**Calculated surface energy, mean nearest-neighbour distance, density of states near the Fermi level and work function of films that contain platinum**

For 7 films that contain platinum, the table lists the surface energy, mean nearest-neighbour distance, density of states near the Fermi level and work function as computed with LDA. I ran all calculations in VASP.

\begin{tabular}{lrrrrrr}
\hline
crystal & crystal structure & film & surface energy (J/m²) & mean nearest-neighbour distance (Å) & DOS within 0.2 eV of the Fermi level (states/eV per atom) & work function (eV) \\
\hline
LuPtBi(110) & half-Heusler & 11.5 Å & 1.3 & 2.77 & 0.204 & 4.1 \\
Zr4ZnPt(100) & C2/m & 10.7 Å & 2.2 & 2.76 & 1.146 & 4.1 \\
PtMo(001) & Pmma & 14.7 Å & 2.6 & 2.69 & 0.789 & 5.4 \\
PdPt(100) & P4/nmm & 6.9 Å & 2.3 & 2.63 & 1.920 & 5.3 \\
CdNiPt2(010) & C2/m & 8.3 Å & 2.1 & 2.56 & 1.432 & 5.0 \\
PtIr(10-10) & R-3m & 4.7 Å & 2.5 & 2.52 & 1.356 & 6.0 \\
PtIrGe2(100) & Pmn2\_1 & 5.5 Å & 1.8 & 2.43 & 0.480 & 5.0 \\
\hline
\end{tabular}

Crystals with a higher surface energy tend to have a larger work function as well. Compare Zr4ZnPt(100) and PtIrGe2(100). The surface energy of Zr4ZnPt(100) is higher (2.2 J/m² against 1.8 J/m²), but its work function is smaller (4.1 eV against 5.0 eV), contrary to the tendency. The surface energy ranges from 1.3 J/m² for LuPtBi(110) to 2.6 J/m² for PtMo(001).